Below are 10 crystals of space group Cm with their mean nearest-neighbour distance and net spin moment per atom. All values were calculated with PBEsol in the unnamed code.

\begin{tabular}{lrr}
\hline
crystal & mean nearest-neighbour distance (Å) & net moment per atom (μB) \\
\hline
CrPd3Pt & 2.70 & 0.5 \\
Cs4Ti2S5 & 2.68 & 0.0 \\
Ni2Pt3Ir5 & 2.61 & 0.1 \\
HfMn5As4 & 2.44 & 1.1 \\
TiNb2VSe8 & 2.43 & 0.1 \\
CdCoTeSe & 2.43 & 0.0 \\
Hf2CoNi2PtSi4 & 2.37 & 0.0 \\
TiNb2VS8 & 2.31 & 0.1 \\
FeCo2NiB2 & 2.10 & 0.6 \\
TiNb2VO8 & 1.89 & 0.2 \\
\hline
\end{tabular}

The mean nearest-neighbour distance does not follow the net spin moment per atom in any clear way in this set.